Crystals that contain copper: density of states near the Fermi level and net spin moment per atom

The table below holds 9 crystals that contain copper. Its columns give the density of states near the Fermi level and net spin moment per atom. The values come from calculations with vdW-DF-C09 in SIESTA 5.4.2. Structure relaxation was done separately, with PBEsol. The column for mean atomic mass comes from the chemical formula alone.

```
crystal,structure,DOS within 0.2 eV of the Fermi level (states/eV per atom),net moment per atom (μB),mean atomic mass (u)
Co7Cu,P4/mmm,1.151,1.4,59.5
MnNi2Cu2,I4/mmm,1.219,0.7,59.9
CoCu,P2/m,0.899,0.7,61.2
CoNi2Cu3,Cm,1.360,0.4,61.2
Ni2Cu2Rh,I4/mmm,1.440,0.3,69.5
Ni2Cu2Ru,I4/mmm,1.331,0.2,69.1
Ni3Cu4,I4/mmm,0.904,0.1,61.5
MgCdCu2O4,R3m,0.713,0.0,41.0
Ti2CoCu,P4/mmm,1.291,0.0,54.6
```

For Co7Cu and MnNi2Cu2, the mean atomic mass nearly matches, at 59.5 u and 59.9 u. The net spin moment per atom clearly does not, at 1.4 μB and 0.7 μB. The net spin moment per atom does not follow the mean atomic mass in any clear way. Neither rises nor falls with the other.